### Crystals that contain copper and their calculated density of states near the Fermi level and maximum atomic spin moment

Listed below are the calculated density of states near the Fermi level and maximum atomic spin moment of 8 crystals that contain copper. All values come from LDA calculations carried out in FLEUR MaX-R8.1. All calculations use crystal structures that had previously been relaxed with PBEsol.

| crystal | DOS within 0.2 eV of the Fermi level (states/eV per atom) | max. spin moment of an atom (μB) |
|---|---|---|
| CrFeNiCu (P4mm) | 1.0 | 2.137 |
| Co5CuPt2 (P3m1) | 0.9 | 1.812 |
| Co2Cu (CdI2 type) | 0.9 | 1.549 |
| CoCu2Ag (Pmm2) | 0.9 | 1.433 |
| CoCu3 (Imm2) | 0.7 | 1.215 |
| Ni3Cu4 (C2/m) | 0.8 | 0.000 |
| InCuSn2O6 (Pmm2) | 0.2 | 0.000 |
| Sr2CuSbO6 (Fm-3m) | 0.3 | 0.000 |

As a general tendency, the density of states near the Fermi level is higher where the maximum atomic spin moment is larger. An exception is found in CoCu3 and Ni3Cu4: although the maximum atomic spin moment of CoCu3 is larger (1.215 μB against 0.000 μB), its density of states near the Fermi level is lower than that of Ni3Cu4 (0.7 states/eV per atom against 0.8 states/eV per atom). Separating the 4 crystals that contain cobalt from the rest gives a mean maximum atomic spin moment of 1.502 μB for the former and 0.534 μB for the latter.